The table holds calculated formation energy and lattice parameter c of 14 crystals of space group Pmc2_1 that contain silicon. Method: PET-MAD-S 1.6. Program: UPET 0.3.1.

| crystal | formation energy (eV/atom) | c (Å) |
|---|---|---|
| ZrTiSi2 | -0.8584 | 6.90 |
| Pt2SiGe | -0.5657 | 5.77 |
| ZrPtSi2 | -0.6179 | 5.99 |
| HfPtSi2 | -0.5690 | 5.96 |
| ZrSiC2 | -0.2191 | 5.00 |
| TiMoSi2 | -0.5483 | 6.25 |
| HfTiSi2 | -0.8040 | 6.83 |
| LaTiSi2 | -0.5362 | 7.15 |
| Pt2SiSn | -0.5365 | 5.77 |
| Pt2SiPb | -0.4005 | 5.30 |
| Th2SiGe | -0.7818 | 7.95 |
| ZrHfSi2 | -0.9219 | 7.07 |
| ZrTaSi2 | -0.7175 | 6.78 |
| ZrRuSi2 | -0.5721 | 5.83 |

Crystals with a higher formation energy mostly have a smaller lattice parameter c. Compare LaTiSi2 and ZrPtSi2. For LaTiSi2, the formation energy is -0.5362 eV/atom, for ZrPtSi2 it is -0.6179 eV/atom. So the formation energy of LaTiSi2 is higher. But the lattice parameter c of LaTiSi2, 7.15 Å, is larger than that of ZrPtSi2, 5.99 Å.

The lattice parameter c is largest for Th2SiGe (7.95 Å) and smallest for ZrSiC2 (5.00 Å). Split the table by whether the crystals contain platinum. The 5 that do have a mean lattice parameter c of 5.76 Å. The others have a mean of 6.64 Å.